The table below gives the surface energy and mean nearest-neighbour distance of 9 films that contain boron. I calculated all values with SevenNet-0 in SevenNet 0.13.0.

| crystal | crystal structure | film | surface energy (J/m²) | mean nearest-neighbour distance (Å) |
|---|---|---|---|---|
| TaBO4(110) | I4_1/amd | 4.4 Å | 1.28 | 1.5864 |
| ScB2N3(100) | C2/m | 15.9 Å | 0.46 | 1.5697 |
| ThB6(311) | Pm-3m | 3.7 Å | 1.70 | 1.8352 |
| Co2MoB4(100) | Immm | 7.6 Å | 2.54 | 1.9172 |
| VB2(10-11) | P6/mmm | 15.6 Å | 1.95 | 1.8971 |
| MoB(110) | I4_1/amd | 5.5 Å | 2.29 | 2.0764 |
| B2AsN(010) | Cm | 5.6 Å | 0.21 | 1.6183 |
| UReB4(010) | Cmmm | 4.6 Å | 2.04 | 1.9994 |
| FeCoNi2B2(110) | Fmm2 | 5.4 Å | 2.32 | 2.0420 |

Crystals with a larger mean nearest-neighbour distance mostly have a higher surface energy as well. Compared with Co2MoB4(100), MoB(110) has a larger mean nearest-neighbour distance, 2.0764 Å against 1.9172 Å. Its surface energy, however, is lower: 2.29 J/m² for MoB(110) and 2.54 J/m² for Co2MoB4(100). Of the crystals in the table, Co2MoB4(100) has the highest surface energy (2.54 J/m²) and B2AsN(010) the lowest (0.21 J/m²).